Calculated mean nearest-neighbour distance, electron affinity and minimum direct gap for films that contain nickel

For 10 films that contain nickel, the table gives the mean nearest-neighbour distance, electron affinity and minimum direct gap as calculated with r2SCAN in the unnamed code.

```
crystal          crystal structure    film  mean nearest-neighbour distance (Å)  electron affinity (eV)  minimum direct gap (eV)
TiNiGe(110)           half-Heusler  11.9 Å                                2.384                    3.99                      0.3
SrNiO3(10-10)               P6_3mc   9.3 Å                                2.000                    2.80                      1.9
HfTiNi2Sn2(110)             Pmn2_1   3.8 Å                                2.391                    4.11                      0.3
BaNiO3(11-20)               P6_3mc   8.4 Å                                2.008                    4.17                      1.1
HfNiGe(110)           half-Heusler  12.3 Å                                2.464                    4.00                      0.4
NiAsP(010)                  Pca2_1   5.6 Å                                2.216                    4.67                      0.3
LaNiBi(110)           half-Heusler   9.4 Å                                2.627                    2.87                      0.5
BaNiF6(11-20)                 R-3m   7.3 Å                                1.895                    6.90                      2.3
Y2ZnNiO6(11-20)                R-3   5.4 Å                                1.935                    5.71                      0.7
MgNiO3(0001)                   R-3   4.5 Å                                1.863                    2.83                      1.9
```

In most cases, a crystal with a larger mean nearest-neighbour distance has a smaller minimum direct gap. Compare LaNiBi(110) and TiNiGe(110): the mean nearest-neighbour distance of LaNiBi(110) is larger (2.627 Å against 2.384 Å), but its minimum direct gap is larger (0.5 eV against 0.3 eV).